# Calculated Young's modulus, density and minimum optical phonon frequency of crystals that contain molybdenum

The Young's modulus, density and minimum optical phonon frequency of 7 crystals that contain molybdenum appear in the table that follows. They come from calculations with PET-MAD-S 1.6, carried out in UPET. The mean atomic mass listed here is fixed by the formula and is not part of the computed data.

| crystal | structure | Young's modulus (GPa) | mean atomic mass (u) | density (g/cm³) | min. optical phonon at Γ (cm⁻¹) |
|---|---|---|---|---|---|
| TiMoC | P31m | 267.7 | 52 | 6.819 | 128.17 |
| HfMoCN | R3m | 317.1 | 75 | 11.258 | 128.13 |
| W2MoN3 | P-62m | 327.9 | 84 | 13.850 | 30.43 |
| WMoSiB | P3m1 | 347.0 | 80 | 10.172 | 183.35 |
| W2MoSi3Ge3 | I4mm | 367.2 | 85 | 9.974 | 97.86 |
| WMoO4 | P2_1/c | 370.5 | 57 | 8.667 | -391.17 |
| NbMo3N4 | C2/m | 424.8 | 55 | 8.869 | -178.97 |

As a general tendency, where the Young's modulus is higher, the minimum optical phonon frequency is lower. This does not hold for every pair. Although the Young's modulus of WMoSiB (347.0 GPa) is higher than that of HfMoCN (317.1 GPa), the minimum optical phonon frequency of WMoSiB is higher: 183.35 cm⁻¹ against 128.13 cm⁻¹. In the table, a negative phonon frequency stands for an imaginary one. An imaginary frequency tells us that the structure is not stable in this form.